**The band gap, effective electron mass and density of crystals that contain caesium**

Using PBE+D3(BJ) in VASP 6.6.1, we obtain the band gap, effective electron mass and density of 7 crystals that contain caesium. The table below lists the results. The mean atomic mass is given by the formula and is not a calculated result.

```
crystal           structure  band gap (eV)  electron mass (mₑ)  mean atomic mass (u)  density (g/cm³)
CsI               rock salt           3.98               0.348                   130              3.8
CsMgBr3            P6_3/mmc           4.19               0.307                    79              4.1
CsPbICl2             P4/mmm           1.50               0.178                   108              4.4
Cs2SiTe4                P-1           1.22               0.698                   115              4.5
CsPbBr2Cl            P4/mmm           1.53               0.213                   107              4.5
CsPbI2Cl             P4/mmm           1.39               0.172                   126              4.6
CsPbI3     cubic perovskite           1.34               0.163                   144              4.8
```

Where the effective electron mass is larger, the density is mostly lower. The tendency does not hold for Cs2SiTe4 and CsMgBr3. With 0.698 mₑ against 0.307 mₑ, Cs2SiTe4 has the larger effective electron mass, yet its density is higher: 4.5 g/cm³ against 4.1 g/cm³. The effective electron mass is largest for Cs2SiTe4, at 0.698 mₑ, and smallest for CsPbI3, at 0.163 mₑ.